### Films that contain phosphorus: electron affinity, band gap and ionisation energy

The table lists 16 films that contain phosphorus with their electron affinity, band gap and ionisation energy. Every value comes from my PBE+D3(BJ) calculations in GPAW 26.7.0. All structures had been relaxed with PBE first, and I used them as they were.

| crystal | crystal structure | film | electron affinity (eV) | band gap (eV) | ionisation energy (eV) |
|---|---|---|---|---|---|
| Ga3In2P5(100) | Imm2 | 6.0 Å | 4.7 | 0.704 | 5.387 |
| GaAlP2(11-20) | P3m1 | 5.8 Å | 4.6 | 1.178 | 5.737 |
| Al4SbAsP2(010) | Cm | 10.1 Å | 4.5 | 0.704 | 5.227 |
| Al2GaP3(010) | Cc | 11.7 Å | 4.4 | 1.232 | 5.630 |
| Ga2InSb2P(11-20) | P3m1 | 6.5 Å | 4.3 | 0.476 | 4.801 |
| Al3As2P(11-20) | P3m1 | 8.0 Å | 4.3 | 1.228 | 5.479 |
| Mg2PBr(11-20) | R3m | 16.9 Å | 4.2 | 0.863 | 5.038 |
| CdSnP2(11-20) | R3m | 4.2 Å | 4.1 | 1.379 | 5.468 |
| In2AsP(110) | I-42d | 8.6 Å | 4.1 | 0.993 | 5.077 |
| In3As2P(11-20) | P3m1 | 8.6 Å | 3.9 | 1.005 | 4.929 |
| Ga3SbAsP(010) | Cm | 8.2 Å | 3.9 | 1.034 | 4.943 |
| GaIn2P3(100) | I-4m2 | 4.1 Å | 3.9 | 1.517 | 5.383 |
| Ga2SbP(100) | Pmn2_1 | 8.3 Å | 3.8 | 1.280 | 5.113 |
| In3Sb2P(100) | I-4m2 | 4.5 Å | 3.8 | 0.789 | 4.594 |
| GaInSbP(11-20) | P3m1 | 8.5 Å | 3.7 | 0.968 | 4.714 |
| Li4CdP2(11-20) | R-3m | 10.9 Å | 3.4 | 0.864 | 4.247 |

- The spread in ionisation energy is set by GaAlP2(11-20), at 5.737 eV, and Li4CdP2(11-20), at 4.247 eV.
- There is a loose tendency for crystals with a larger electron affinity to have a higher ionisation energy too.
- One case that goes against this is Ga2InSb2P(11-20) and GaIn2P3(100): Ga2InSb2P(11-20) has the larger electron affinity of the two (4.3 eV against 3.9 eV), yet its ionisation energy of 4.801 eV is lower than the 5.383 eV of GaIn2P3(100).